The values in the table were obtained from PBEsol calculations in the unnamed code and cover the effective hole mass, Poisson's ratio and birefringence of 6 crystals that contain germanium.

```
crystal      structure  hole mass (mₑ)  Poisson's ratio  birefringence, extraordinary less ordinary index
Ti4Pd3PtGe4      P-43m            0.79           0.3343                                             0.000
Hf4PdPt3Ge4      P-43m            0.36           0.3240                                             0.000
Ca2SiGeN4          I-4            0.97           0.2859                                            -0.055
Zr4PdPt3Ge4      P-43m            0.43           0.3198                                             0.000
ZrGeO4        I4_1/amd            2.34           0.3191                                             0.112
Sr2HfGeO6        Fm-3m            1.15           0.2523                                             0.000
```

- Across the table, the Poisson's ratio was generally lower for crystals whose effective hole mass was larger.
- Ti4Pd3PtGe4 did not follow this tendency. Its effective hole mass was larger than that of Hf4PdPt3Ge4 (0.79 mₑ against 0.36 mₑ), yet its Poisson's ratio was higher, at 0.3343 against 0.3240.
- We compared the 3 crystals that contain palladium with the rest: their mean Poisson's ratio was 0.3260, compared with 0.2858 for the others.
- Of the crystals in the table, Ti4Pd3PtGe4 had the highest Poisson's ratio, at 0.3343, and Sr2HfGeO6 the lowest Poisson's ratio, at 0.2523.